Below you'll find density of states near the Fermi level and work function of 6 films that contain ruthenium, as calculated with PBE in CP2K. The crystal structures had been relaxed with LDA before these calculations.

\begin{tabular}{lrrrr}
\hline
crystal & crystal structure & film & DOS within 0.2 eV of the Fermi level (states/eV per atom) & work function (eV) \\
\hline
Co4Ru3(100) & C2/m & 4.1 Å & 2.206 & 4.73 \\
RhRu2(001) & C2/c & 8.5 Å & 1.190 & 5.21 \\
TaRuO4(100) & Cmmm & 12.8 Å & 0.657 & 4.67 \\
VRuO4(010) & P2\_1/c & 9.5 Å & 0.631 & 5.20 \\
RuWN2(11-20) & P3m1 & 7.1 Å & 0.562 & 4.55 \\
Al6NiRu(11-20) & P-6m2 & 8.4 Å & 0.337 & 4.62 \\
\hline
\end{tabular}

Of all entries, Co4Ru3(100) shows the highest density of states near the Fermi level, 2.206 states/eV per atom, and Al6NiRu(11-20) the lowest, 0.337 states/eV per atom. Crystals with a larger work function mostly have a higher density of states near the Fermi level as well, though not in every case. Compare RhRu2(001) with Co4Ru3(100): RhRu2(001) has the larger work function, 5.21 eV against 4.73 eV, while its density of states near the Fermi level of 1.190 states/eV per atom is lower than the 2.206 states/eV per atom of Co4Ru3(100).